Computed maximum atomic spin moments for crystals with the spinel structure

For 10 crystals with the spinel structure, I calculated the maximum atomic spin moments with PBE as implemented in SIESTA. The results are collected in the following table. Before these calculations, I relaxed all structures with PBEsol. Note on the mean atomic mass: it follows from the formula and does not depend on the calculations.

```
crystal   mean atomic mass (u)  max. spin moment of an atom (μB)
Mn2AgTe4                   104                               3.7
Cr2AgTe4                   103                               3.2
MnFe2O4                     33                               4.1
MgTi2O4                     26                               0.3
V2MnO4                      32                               4.4
AgMo2Te4                   116                               2.3
MgCr2O4                     27                               2.8
In2NiO4                     50                               1.6
MnNi2O4                     34                               3.5
Fe2CoO4                     34                               2.3
```

- The smallest maximum atomic spin moment in this set is that of MgTi2O4 (0.3 μB), and the largest is that of V2MnO4 (4.4 μB).
- In this table I see no clear relation between the maximum atomic spin moment and the mean atomic mass.
- Averaged over the 4 crystals that contain manganese, the maximum atomic spin moment is 3.9 μB. For the remaining crystals, the mean is 2.1 μB.